Exercise: density of states near the Fermi level and distance to the site's neighbours of point defects in crystals that contain silver

Below are 17 point defects in crystals that contain silver. Their density of states near the Fermi level and distance to the site's neighbours were computed at the PBE level with VASP 6.6.1.

```
crystal     crystal structure                                         defect  DOS within 0.4 eV of the Fermi level (states/eV per atom)  mean distance to neighbours (Å)
Mg2CuAgAs2              P-4m2                     Ge-doped, cell of 24 atoms                                                      0.165                            2.757
CuAgAs2Te2             Pmn2_1                     Se-doped, cell of 24 atoms                                                      0.234                            2.593
AlAg                  WC type                                       8.33% Pd                                                      0.257                            2.850
AgSnSe2                  R-3m                     Sb-doped, cell of 28 atoms                                                      0.273                            2.892
Ag5Hg                    P3m1                                         10% Au                                                      0.273                            2.961
Ag3Sb                    Pmmn  25% Si, +1% biaxial strain in the (010) plane                                                      0.276                            2.962
MgAg3                    Cmmm                     Zn-doped, cell of 32 atoms                                                      0.281                            2.916
Ag                       C2/m                                       6.25% Pt                                                      0.284                            2.903
Al2NiCu2Ag               P4mm                     Au-doped, cell of 24 atoms                                                      0.291                            2.668
InAg5Sn2                 Pmm2                                       12.5% Ga                                                      0.301                            2.982
Al2Cu2Ag                  R3m                     Hg-doped, cell of 35 atoms                                                      0.322                            2.866
HfGa2Ag                P4/mmm                                         25% Pt                                                      0.405                            2.882
AlNiCuAg                F-43m                     Pb-doped, cell of 32 atoms                                                      0.414                            2.751
Al2NiAgRu                I4mm                     Pd-doped, cell of 25 atoms                                                      0.417                            2.724
Ni3Ag3Sn2               P-4m2                                       8.33% Fe                                                      0.556                            2.710
Al2Ni3Ag3                Pmm2                                       12.5% Cd                                                      0.606                            2.750
Zr5AgSb3             P6_3/mcm                                         10% Hf                                                      0.655                            3.242
```

- We look for a trend between the density of states near the Fermi level and the distance to the site's neighbours. This table shows none.
- The distance to the site's neighbours ranges from 2.593 Å for Se-doped CuAgAs2Te2 to 3.242 Å for Zr5AgSb3 with 10% Hf. So Zr5AgSb3 with 10% Hf has the largest value, and Se-doped CuAgAs2Te2 has the smallest.
- Some crystals here contain nickel, namely 5 of them. Their distance to the site's neighbours averages 2.721 Å. The rest average 2.901 Å.